## Table of mean nearest-neighbour distance and band gap for crystals that contain lithium

This table gives mean nearest-neighbour distance and band gap for 15 crystals that contain lithium. They were computed in VASP at the LDA level.

```
crystal	mean nearest-neighbour distance (Å)	band gap (eV)
Li2PCl5 (I4/m)	2.317	0.486
K2Li8TaNbO10 (P1)	1.956	4.147
Li2NbSbO6 (R-3)	1.939	2.946
LiAuSb (half-Heusler)	2.717	0.000
LiPbBi (half-Heusler)	3.126	0.000
LiAg2Au (I4/mmm)	2.767	0.000
LiZn (P4/mmm)	2.575	0.000
LiAlPbBi2 (Pmmm)	2.872	0.000
NaLiTaVO6 (R3)	1.879	2.186
LiMgN (half-Heusler)	2.126	2.445
LiTaNbAgO6 (R3)	1.968	1.936
LiAsI4 (C2/m)	2.845	1.306
LiZnP (half-Heusler)	2.429	1.095
Li2AuBi (Heusler)	2.798	0.000
LiMgAs (half-Heusler)	2.637	1.252
```

The mean nearest-neighbour distance is largest for LiPbBi (3.126 Å) and smallest for NaLiTaVO6 (1.879 Å). Crystals with a larger mean nearest-neighbour distance mostly have a smaller band gap. The tendency does not hold for LiAsI4 and LiZn. Although the mean nearest-neighbour distance of LiAsI4, 2.845 Å, is larger than that of LiZn, 2.575 Å, its band gap of 1.306 eV is larger than the 0.000 eV of LiZn. At nearly equal mean nearest-neighbour distance, 1.956 Å for K2Li8TaNbO10 and 1.968 Å for LiTaNbAgO6, the two crystals differ clearly in band gap, with 4.147 eV and 1.936 eV.